Results for crystals of the CsCl type: density, elastic constant C12, lattice parameter a and elastic constant C11

This table holds the density, elastic constant C12, lattice parameter a and elastic constant C11 of 15 crystals of the CsCl type. All values were computed in UPET at the PET-OMat-S level.

```
crystal  density (g/cm³)  C12 (GPa)  a (Å)  C11 (GPa)
LiPb                7.84         17   3.57         66
LiZn                4.09         32   3.09         40
GaAg                8.27         65   3.29         38
ScAl                3.09         70   3.38         89
NiGe                8.31        125   2.97        141
PtGe               13.63        132   3.19        119
CuPd               10.36        141   3.01        169
TiNi                6.52        142   3.00        179
NbV                 7.49        143   3.17        202
ZnNi                8.57        155   2.89        140
PdSi                7.82        156   3.06        186
NiSi                6.41        171   2.82        172
AlIr               13.29        179   3.01        328
PtSi               12.75        186   3.07        170
NiB                 7.27        257   2.51        316
```

As a tendency, the crystals with the higher elastic constants C12 are also those with the higher elastic constants C11, with some exceptions. This does not hold for PtSi against NbV. With 186 GPa its elastic constant C12 is higher than the 143 GPa of NbV, but its elastic constant C11 is lower: 170 GPa compared with 202 GPa. GaAg and LiPb likewise do not follow the pattern. GaAg has a higher elastic constant C12 than LiPb (65 GPa and 17 GPa), while its elastic constant C11 is lower, at 38 GPa for GaAg and 66 GPa for LiPb. Down the group, the elastic constant C11 goes up at some steps and down at others: NiSi 172 GPa, PdSi 186 GPa, PtSi 170 GPa.